## Crystals of space group F-43m that contain hydrogen: lattice parameter a and minimum optical phonon frequency

We calculate the lattice parameter a and minimum optical phonon frequency of 7 crystals of space group F-43m that contain hydrogen with PET-OMat-S, running UPET 0.3.1, and collect the results in this table.

\begin{tabular}{lrr}
\hline
crystal & a (Å) & min. optical phonon at Γ (cm⁻¹) \\
\hline
CaLiTiH6 & 7.48 & -423 \\
LiTiPbH6 & 7.49 & -273 \\
BaAlCuH6 & 7.54 & 104 \\
BaTiCuH6 & 7.71 & 120 \\
SrTiCuH6 & 7.50 & 134 \\
BaLiTiH6 & 7.95 & 146 \\
SrLiTiH6 & 7.69 & 151 \\
\hline
\end{tabular}

The data show a tendency for the minimum optical phonon frequency to follow the lattice parameter a, so crystals with a larger lattice parameter a mostly show a higher minimum optical phonon frequency. Compare BaAlCuH6 with SrTiCuH6: BaAlCuH6 has a larger lattice parameter a (7.54 Å against 7.50 Å), and still its minimum optical phonon frequency is lower (104 cm⁻¹ against 134 cm⁻¹). The series CaLiTiH6 −423 cm⁻¹, SrLiTiH6 151 cm⁻¹, BaLiTiH6 146 cm⁻¹ replaces one element by the next one down its group, and the minimum optical phonon frequency changes direction along the way. LiTiPbH6 and SrTiCuH6 have nearly the same lattice parameter a (7.49 Å and 7.50 Å) but clearly different minimum optical phonon frequencies (−273 cm⁻¹ and 134 cm⁻¹).

Read each negative frequency in the table as an imaginary one. It indicates that the structure is not stable in this form.